The table lists 13 crystals that contain mercury with their mean nearest-neighbour distance and Debye temperature. We calculate all values with LDA in CP2K.

| crystal | structure | mean nearest-neighbour distance (Å) | elastic Debye temperature (K) |
|---|---|---|---|
| Zn3HgSe2S2 | P3m1 | 2.364 | 256.23 |
| Zn3Hg2SeS4 | Imm2 | 2.365 | 243.43 |
| ZnHgSeS | R3m | 2.383 | 208.31 |
| ZnHgSe2 | P6_3mc | 2.475 | 194.93 |
| CdHgS2 | P-4m2 | 2.515 | 188.34 |
| CaCdHg6S8 | P-42m | 2.530 | 160.20 |
| CdHgSeS | Pmm2 | 2.548 | 173.69 |
| Hg4TeS3 | P-43m | 2.573 | 149.77 |
| CuAgHgSiTe4 | I-4 | 2.590 | 187.97 |
| CdHgTeS | P3m1 | 2.593 | 159.24 |
| Hg2TeS | P-4m2 | 2.617 | 131.72 |
| CdHg2Te2S | P3m1 | 2.656 | 150.17 |
| Cd4HgTe5 | R3m | 2.794 | 159.90 |

The mean nearest-neighbour distance and the Debye temperature tend to move in opposite directions. A larger mean nearest-neighbour distance usually goes with a lower Debye temperature. An exception is Cd4HgTe5 against Hg4TeS3. Its mean nearest-neighbour distance is larger (2.794 Å against 2.573 Å), yet its Debye temperature is higher (159.90 K against 149.77 K). CuAgHgSiTe4 and CaCdHg6S8 give one more counterexample. Here CuAgHgSiTe4 has the larger mean nearest-neighbour distance: 2.590 Å versus 2.530 Å. But the Debye temperature of CuAgHgSiTe4 is 187.97 K, and that value is higher than the 160.20 K of CaCdHg6S8. The 4 crystals that contain zinc have a mean Debye temperature of 225.73 K. The others have a mean of 162.33 K.